# Computed refractive index, volume per atom and effective electron mass in crystals that contain scandium

All refractive index, volume per atom and effective electron mass values in the following table come from r2SCAN+D3(BJ) calculations in the unnamed code. The table covers 13 crystals that contain scandium.

```
crystal     structure  long-wavelength refractive index  volume per atom (Å³)  electron mass (mₑ)
YScV2O8           I-4                              2.25                  11.0                2.16
ScAlCuAgS4        I-4                              2.53                  20.6                1.60
Sc2CuAgS4       I-42m                              2.61                  22.0                1.45
CuScO2           R-3m                              2.35                  12.6                0.68
LiScO2           R-3m                              1.86                  12.3                0.60
LaScO3          P-6m2                              1.92                  18.5                0.55
YScInN3          P3m1                              2.86                  12.7                0.49
Sc2GaInO6          R3                              2.08                  11.3                0.44
YScGaN3          P3m1                              2.91                  11.6                0.38
ScInN2         Pmn2_1                              2.52                  14.8                0.35
YScAlN3          P3m1                              2.84                  11.3                0.31
Sc3Ga2InN6         R3                              2.48                  13.3                0.22
Sc3GaIn2N6         R3                              2.50                  14.0                0.21
```

The largest effective electron mass in the table belongs to YScV2O8 (2.16 mₑ), the smallest to Sc3GaIn2N6 (0.21 mₑ). The refractive index and effective electron mass columns show no clear relation to each other. Take the series YScAlN3 0.31 mₑ, YScGaN3 0.38 mₑ, YScInN3 0.49 mₑ. One element goes down its group step by step, and each step raises the effective electron mass.